### Reading a table of maximum zone-centre phonon frequency without LO shift, lattice parameter a and density of states near the Fermi level for crystals of space group F-43m that contain palladium

We calculated the maximum zone-centre phonon frequency without LO shift, lattice parameter a and density of states near the Fermi level of 7 crystals of space group F-43m that contain palladium with PBE, running the calculations in VASP. The table gathers the results.

\begin{tabular}{lrrr}
\hline
crystal & max. phonon at Γ, no LO shift (cm⁻¹) & a (Å) & DOS within 0.2 eV of the Fermi level (states/eV per atom) \\
\hline
ScZnAlPd & 250.03 & 6.40 & 0.43 \\
YZnAlPd & 208.48 & 6.64 & 0.42 \\
LuZnAlPd & 202.73 & 6.54 & 0.41 \\
LiMgCdPd & 334.35 & 6.52 & 0.37 \\
Li2GaPd & 405.39 & 6.10 & 0.37 \\
LiMgHgPd & 325.80 & 6.52 & 0.36 \\
LiMgAuPd & 346.15 & 6.39 & 0.33 \\
\hline
\end{tabular}

- The highest maximum zone-centre phonon frequency without LO shift belongs to Li2GaPd (405.39 cm⁻¹), the lowest to LuZnAlPd (202.73 cm⁻¹).
- A crystal with a larger lattice parameter a will, more often than not, have a lower maximum zone-centre phonon frequency without LO shift.
- The trend breaks for LiMgCdPd and ScZnAlPd: LiMgCdPd has a larger lattice parameter a (6.52 Å, against 6.40 Å for ScZnAlPd), but the maximum zone-centre phonon frequency without LO shift of LiMgCdPd is higher, at 334.35 cm⁻¹ against 250.03 cm⁻¹.
- Even with nearly equal lattice parameter a, at 6.40 Å for ScZnAlPd and 6.39 Å for LiMgAuPd, the two crystals differ clearly in maximum zone-centre phonon frequency without LO shift, which is 250.03 cm⁻¹ and 346.15 cm⁻¹.